## Computed density and volume per atom for crystals of space group P-6m2 that contain chlorine

Using the unnamed code, I obtained the density and volume per atom of 9 crystals of space group P-6m2 that contain chlorine at the PBE level. These calculated values are listed in the table. Unlike the other columns, the mean atomic mass is not a result of the calculations but is fixed by the formula.

\begin{tabular}{lrrr}
\hline
crystal & density (g/cm³) & mean atomic mass (u) & volume per atom (Å³) \\
\hline
Hf7Cl & 12.3 & 161 & 21.61 \\
AuBCl & 7.2 & 81 & 18.61 \\
Zr5Cl & 6.2 & 82 & 21.91 \\
Hf4Al3Cl & 5.9 & 104 & 29.21 \\
W2Cl3 & 5.1 & 95 & 30.72 \\
WH3Cl4 & 3.5 & 41 & 19.32 \\
TiCl2F & 2.8 & 34 & 20.67 \\
BaGaSiCl & 2.5 & 68 & 45.73 \\
SiCl5 & 2.1 & 34 & 27.67 \\
\hline
\end{tabular}

In this set, the density is highest for Hf7Cl and lowest for SiCl5, at 12.3 g/cm³ and 2.1 g/cm³ respectively. The density and the mean atomic mass broadly go together in this table. A higher density usually comes with a higher mean atomic mass. The trend breaks down for AuBCl relative to Hf4Al3Cl. Its density is higher, at 7.2 g/cm³ against 5.9 g/cm³, but its mean atomic mass is lower, at 81 u against 104 u. The lower density of Hf4Al3Cl compared with AuBCl, despite its heavier atoms, follows from its volume per atom: 29.21 Å³ for Hf4Al3Cl against 18.61 Å³ for AuBCl.